# Young's moduli for a set of crystals that contain germanium

Calculations with LAK in VASP gave the Young's moduli of 9 crystals that contain germanium, which are listed here. The column of mean atomic mass follows from composition alone.

```json
[
  {"crystal": "GeTe", "structure": "NiAs type", "mean atomic mass (u)": 100, "Young's modulus (GPa)": 70.7},
  {"crystal": "GeTe", "structure": "rock salt", "mean atomic mass (u)": 100, "Young's modulus (GPa)": 89.0},
  {"crystal": "SiGe", "structure": "zinc blende", "mean atomic mass (u)": 50, "Young's modulus (GPa)": 154.5},
  {"crystal": "SiGe", "structure": "R-3m", "mean atomic mass (u)": 50, "Young's modulus (GPa)": 153.4},
  {"crystal": "ZrGeO3", "structure": "cubic perovskite", "mean atomic mass (u)": 42, "Young's modulus (GPa)": 189.4},
  {"crystal": "Zr3GeO8", "structure": "P-43m", "mean atomic mass (u)": 40, "Young's modulus (GPa)": 250.5},
  {"crystal": "Si3Ge", "structure": "P-4m2", "mean atomic mass (u)": 39, "Young's modulus (GPa)": 167.1},
  {"crystal": "HfSi2GeO8", "structure": "Immm", "mean atomic mass (u)": 36, "Young's modulus (GPa)": 365.5},
  {"crystal": "TiGeO3", "structure": "cubic perovskite", "mean atomic mass (u)": 34, "Young's modulus (GPa)": 234.2}
]
```

The mean atomic mass is mostly lower where the Young's modulus is higher, though not in every case. ZrGeO3 and Si3Ge run against this tendency: ZrGeO3 has the higher Young's modulus (189.4 GPa against 167.1 GPa), yet its mean atomic mass is higher (42 u against 39 u). At 365.5 GPa, the Young's modulus of HfSi2GeO8 is the highest in the set. That of GeTe (NiAs type), 70.7 GPa, is the lowest. For the 4 crystals that contain oxygen, the mean Young's modulus is 259.9 GPa. For the remaining crystals it is 126.9 GPa.